Bulk modulus and elastic constant C33 of crystals that contain titanium

Calculations with PBEsol in VASP 6.6.1 gave the bulk modulus and elastic constant C33 of the 12 crystals that contain titanium listed here.

| crystal | bulk modulus (GPa) | C33 (GPa) |
|---|---|---|
| TiTaAlRu (P4mm) | 160.1 | 159.6 |
| Ti2CuRu (P4/mmm) | 181.3 | 215.1 |
| HfTiGe (P4/nmm) | 123.0 | 278.3 |
| Ti2TaWN2 (P4mm) | 238.8 | 288.8 |
| Mg4TiSiO8 (P3m1) | 115.8 | 314.9 |
| TiTa2Mo3 (P4/mmm) | 223.2 | 322.2 |
| SrTi2SnO6 (P4/mmm) | 187.9 | 333.3 |
| TiSi3C4 (P3m1) | 204.2 | 450.2 |
| Hf2TiC3 (I4/mmm) | 253.8 | 549.0 |
| Ti2CN (P4/mmm) | 285.7 | 596.6 |
| TiTa3C4 (P4/mmm) | 325.6 | 697.5 |
| TiTa2W2C5 (I4/mmm) | 347.1 | 744.3 |

No crystal in the table exceeded TiTa2W2C5 in bulk modulus, which came to 347.1 GPa, and none fell below Mg4TiSiO8, at 115.8 GPa. The table showed a tendency for crystals of higher elastic constant C33 to have a higher bulk modulus.

The tendency did not hold for Mg4TiSiO8 and Ti2CuRu. With a higher elastic constant C33 (314.9 GPa against 215.1 GPa), Mg4TiSiO8 nevertheless had the lower bulk modulus of the two (115.8 GPa against 181.3 GPa). SrTi2SnO6 and Ti2TaWN2 likewise did not follow the tendency: with 333.3 GPa against 288.8 GPa, SrTi2SnO6 had the higher elastic constant C33, while its bulk modulus was lower, at 187.9 GPa against 238.8 GPa for Ti2TaWN2. Taken separately, the 5 crystals that contain carbon averaged 283.3 GPa in bulk modulus, while the others averaged 175.7 GPa.